## A table of distance to the site's neighbours and change in volume per atom for point defects in crystals that contain silicon

The table below lists the distance to the site's neighbours and change in volume per atom of 10 point defects in crystals that contain silicon, all calculated with r2SCAN in VASP 6.6.1.

```
crystal    crystal structure                      defect  mean distance to neighbours (Å)  change in volume (%)
Mg2SiGeN4                 Pc                     12.5% S                            2.307                  9.12
TiSiC2                   R3m                     7.14% P                            2.283                  3.95
Si3Ge5                  P3m1                      10% Sb                            2.631                  3.88
Si5GeSnC5                 R3  In-doped, cell of 24 atoms                            2.160                  3.80
Co3NiSi4                  R3                      25% Al                            2.549                  2.29
ThSi2               I4_1/amd                      25% La                            3.191                  1.24
RhSi                   P2_13  Ga-doped, cell of 32 atoms                            2.568                  0.62
Si11Ge                  Pmm2  As-doped, cell of 24 atoms                            2.434                  0.07
Si5Ge7                  P3m1   B-doped, cell of 36 atoms                            2.105                 -2.47
Si3Sn5                    Cm                        5% C                            2.311                 -4.57
```

Sorting the table by distance to the site's neighbours does not put the change in volume per atom into any recognisable order. The distance to the site's neighbours of TiSiC2 with 7.14% P is 2.283 Å, very close to the 2.311 Å of Si3Sn5 with 5% C. Their change in volume per atom, on the other hand, is quite different, at 3.95 % and -4.57 %. The change in volume per atom ranges from -4.57 % for Si3Sn5 with 5% C up to 9.12 % for Mg2SiGeN4 with 12.5% S.